### Crystals that contain sodium: density and volume per atom

For 12 crystals that contain sodium I calculated the density and volume per atom with PBE, using the unnamed code, and collected the results in the table below. The mean atomic mass is listed for reference. It is fixed by the composition, not computed.

| crystal | structure | density (g/cm³) | mean atomic mass (u) | volume per atom (Å³) |
|---|---|---|---|---|
| NaH | P4/nmm | 1.4 | 12.00 | 14.1 |
| Na3TeF | Pm-3m | 3.4 | 43.11 | 21.2 |
| NaCl | CsCl type | 2.3 | 29.22 | 21.5 |
| Na2Zn2Sn | I4/mmm | 4.0 | 59.09 | 24.3 |
| Na3F2 | P-3m1 | 1.5 | 21.39 | 24.3 |
| NaTi3Bi2 | P6/mmm | 6.6 | 97.43 | 24.4 |
| Na4TeC | P4/mmm | 2.4 | 38.60 | 26.3 |
| NaHf3NbBi3 | P6mm | 9.1 | 159.79 | 29.3 |
| Na3Sb2 | R-3m | 3.5 | 62.50 | 29.4 |
| Na3SbTe3 | P2_13 | 4.2 | 81.93 | 32.4 |
| Na2I | I4/mmm | 2.5 | 57.63 | 37.6 |
| NaSr2 | P6_3/mmc | 2.2 | 66.08 | 49.5 |

The density ranges from 1.4 g/cm³ for NaH up to 9.1 g/cm³ for NaHf3NbBi3. There is a general tendency for the density to be higher when the mean atomic mass is higher, but it is a tendency, not a strict rule. Compare NaSr2 with Na3TeF. Although NaSr2 has the higher mean atomic mass, 66.08 u against 43.11 u, its density of 2.2 g/cm³ is lower than that of Na3TeF, 3.4 g/cm³. Compared with Na3TeF, the crystal NaSr2 has heavier atoms but also more volume per atom, 49.5 Å³ against 21.2 Å³. Since density is mean atomic mass over volume per atom, the larger volume makes NaSr2 the less dense one.